### Calculated density, lattice parameter c and volume per atom of crystals of space group I-42d that contain selenium

Table 1 lists the density, lattice parameter c and volume per atom of 7 crystals of space group I-42d that contain selenium, calculated at the r2SCAN+D3(BJ) level with the unnamed code. Mean atomic masses were taken from the formulas and are not results of the calculations.

```
crystal,density (g/cm³),c (Å),volume per atom (Å³),mean atomic mass (u)
CuBSe2,5.8,9.621,16.6,58
GaCuSe2,5.6,11.038,21.5,73
InCuSe2,5.8,11.608,24.2,84
GaAgSe2,5.7,10.914,24.4,84
SiSe2,4.0,9.182,25.5,62
GeSe2,4.7,9.630,27.0,77
InAgSe2,5.7,11.800,27.6,95
```

The lattice parameter c ranges from 9.182 Å for SiSe2 to 11.800 Å for InAgSe2. Crystals with a larger lattice parameter c tend to have a higher mean atomic mass as well.

Exceptions do occur. CuBSe2 has a larger lattice parameter c than SiSe2 (9.621 Å against 9.182 Å), yet its mean atomic mass is lower (58 u against 62 u). Similar lattice parameters c do not guarantee similar mean atomic masses: CuBSe2 and GeSe2 have lattice parameters c of 9.621 Å and 9.630 Å but mean atomic masses of 58 u and 77 u.